## Table: mean nearest-neighbour distance and formation energy, crystals that contain molybdenum

The table lists mean nearest-neighbour distance and formation energy for 15 crystals that contain molybdenum, all calculated with r2SCAN in GPAW 26.7.0.

| crystal | structure | mean nearest-neighbour distance (Å) | formation energy (eV/atom) |
|---|---|---|---|
| WMo2N3 | P6_3/mmc | 2.1649 | −0.41 |
| NbMo3C2N2 | Pm | 2.1820 | −0.41 |
| TaIr2MoSi2 | Pmn2_1 | 2.4513 | −0.72 |
| PtMo3 | Pm-3n | 2.5684 | −0.10 |
| TaNbWMoAs8 | Cm | 2.5782 | −0.38 |
| TaNbMo2As8 | P1 | 2.5863 | −0.41 |
| WMo2Si5Ge | Cm | 2.5906 | −0.34 |
| W3MoSi7Ge | Amm2 | 2.5929 | −0.28 |
| Al3Mo3SiGe2 | C2 | 2.5938 | −0.32 |
| VMoGe3As | Cm | 2.6216 | −0.12 |
| ZrMoSi | P-62m | 2.6408 | −0.68 |
| MgAlMo4 | C2/m | 2.6766 | 0.07 |
| Pd3Mo2 | Cmcm | 2.7362 | −0.02 |
| TaMo | R-3m | 2.7586 | −0.11 |
| W3Mo | Cu3Au type | 2.8398 | 0.54 |

Range of mean nearest-neighbour distance: from 2.1649 Å for WMo2N3 up to 2.8398 Å for W3Mo. Most crystals with a higher formation energy have a larger mean nearest-neighbour distance too, but the trend is not strict. PtMo3 goes against this: its formation energy is higher than that of ZrMoSi (−0.10 eV/atom against −0.68 eV/atom), yet its mean nearest-neighbour distance of 2.5684 Å is smaller than the 2.6408 Å of ZrMoSi.